### Computed maximum atomic spin moment, outward shift of the neighbours and gap between filled and empty levels across point defects in crystals that contain oxygen

The table below lists the maximum atomic spin moment, outward shift of the neighbours and gap between filled and empty levels of 6 point defects in crystals that contain oxygen, all calculated with PBE in the unnamed plane-wave code.

```json
[
  {"crystal": "ZnRh2O4", "crystal structure": "spinel", "defect": "Rh vacancy, cell of 55 atoms", "max. spin moment of an atom (μB)": 0.1, "mean outward shift of neighbours (Å)": 0.180, "gap between filled and empty levels (eV)": 0.02},
  {"crystal": "TiO2", "crystal structure": "Fd-3m", "defect": "Ti vacancy, cell of 23 atoms", "max. spin moment of an atom (μB)": 0.7, "mean outward shift of neighbours (Å)": -0.002, "gap between filled and empty levels (eV)": 0.00},
  {"crystal": "Sr2ScVO6", "crystal structure": "I4/m", "defect": "Sc-on-Sr antisite, cell of 30 atoms", "max. spin moment of an atom (μB)": 0.4, "mean outward shift of neighbours (Å)": -0.059, "gap between filled and empty levels (eV)": 0.00},
  {"crystal": "LaAgO2", "crystal structure": "P6_3/mmc", "defect": "Ag vacancy, cell of 31 atoms", "max. spin moment of an atom (μB)": 0.1, "mean outward shift of neighbours (Å)": 0.195, "gap between filled and empty levels (eV)": 0.00},
  {"crystal": "Na2LiRh3O6", "crystal structure": "C2/m", "defect": "Na vacancy, cell of 35 atoms", "max. spin moment of an atom (μB)": 0.1, "mean outward shift of neighbours (Å)": 0.023, "gap between filled and empty levels (eV)": 0.00},
  {"crystal": "ZrTiN2O", "crystal structure": "Cc", "defect": "N vacancy (site 1 of 2), cell of 29 atoms", "max. spin moment of an atom (μB)": 0.2, "mean outward shift of neighbours (Å)": 0.123, "gap between filled and empty levels (eV)": 0.00}
]
```

The Ag vacancy in LaAgO2 tops the list for outward shift of the neighbours with 0.195 Å, while the Sc-on-Sr antisite in Sr2ScVO6 comes last with -0.059 Å. Where the maximum atomic spin moment is larger, the outward shift of the neighbours is mostly smaller. The tendency has exceptions, among them the Ti vacancy in TiO2 and the Sc-on-Sr antisite in Sr2ScVO6. Although the maximum atomic spin moment of the Ti vacancy in TiO2 is larger, at 0.7 μB against 0.4 μB, its outward shift of the neighbours is larger: -0.002 Å against -0.059 Å.